### Calculated degree of spin polarisation near the Fermi level, density of states near the Fermi level and net spin moment per atom of crystals of space group Imm2

For 8 crystals of space group Imm2, the degree of spin polarisation near the Fermi level, density of states near the Fermi level and net spin moment per atom were calculated with PBEsol, using VASP 6.6.1. The table collects the results. The column of mean atomic masses is derived from the formulas rather than computed. These results say nothing about whether each crystal can be made, and some of the crystals exist only on paper.

| crystal | degree of spin polarisation (%) | mean atomic mass (u) | DOS within 0.2 eV of the Fermi level (states/eV per atom) | net moment per atom (μB) |
|---|---|---|---|---|
| NaLaRu2O6 | 7.49 | 46.00 | 0.7 | 0.2 |
| FeCoTe2 | 8.37 | 92.49 | 0.9 | 0.4 |
| CdCu2SnO4 | 16.02 | 52.78 | 0.4 | 0.1 |
| KRu2BiO6 | 17.49 | 54.62 | 0.6 | 0.3 |
| AlCo2Cu2 | 39.53 | 54.39 | 0.7 | 0.5 |
| Fe3CoB4 | 52.54 | 33.71 | 0.6 | 0.5 |
| FeNi2Pt2 | 54.88 | 112.68 | 1.1 | 1.0 |
| CoNiPt | 60.37 | 104.24 | 1.0 | 0.9 |

The net spin moment per atom ranges from 0.1 μB for CdCu2SnO4 to 1.0 μB for FeNi2Pt2. In general, the net spin moment per atom is larger where the degree of spin polarisation near the Fermi level is higher, though not in every case. Compare CdCu2SnO4 with NaLaRu2O6: a higher degree of spin polarisation near the Fermi level for CdCu2SnO4 (16.02 % against 7.49 %) comes with a smaller net spin moment per atom (0.1 μB against 0.2 μB). The 3 crystals that contain oxygen have a mean net spin moment per atom of 0.2 μB, the others one of 0.7 μB.